The density, mean nearest-neighbour distance and density of states near the Fermi level shown below for 8 crystals of space group I4/m were calculated with AM05, with every run done in SIESTA 5.4.2.

```
crystal    density (g/cm³)  mean nearest-neighbour distance (Å)  DOS within 0.2 eV of the Fermi level (states/eV per atom)
Sr2ZrNbO6            5.650                                2.147                                                        0.2
Re5As4              13.783                                2.510                                                        0.7
Mo5As4               8.647                                2.522                                                        0.5
Nb5As4               7.691                                2.655                                                        0.4
Sr2TiNbO6            5.495                                2.120                                                        0.2
Sr2HfTaO6            7.891                                2.146                                                        0.2
Ta5As4              12.311                                2.645                                                        0.3
Sr2HfRuO6            7.163                                2.116                                                        0.3
```

Averaged over the 4 crystals that contain oxygen, the density of states near the Fermi level is 0.2 states/eV per atom. For the remaining crystals the mean is 0.5 states/eV per atom. Sorting the table by density shows the density of states near the Fermi level mostly increasing along with it. The rule does not hold for every pair. Although Sr2HfTaO6 has the higher density (7.891 g/cm³, compared with 7.163 g/cm³ for Sr2HfRuO6), its density of states near the Fermi level of 0.2 states/eV per atom is lower than the 0.3 states/eV per atom of Sr2HfRuO6.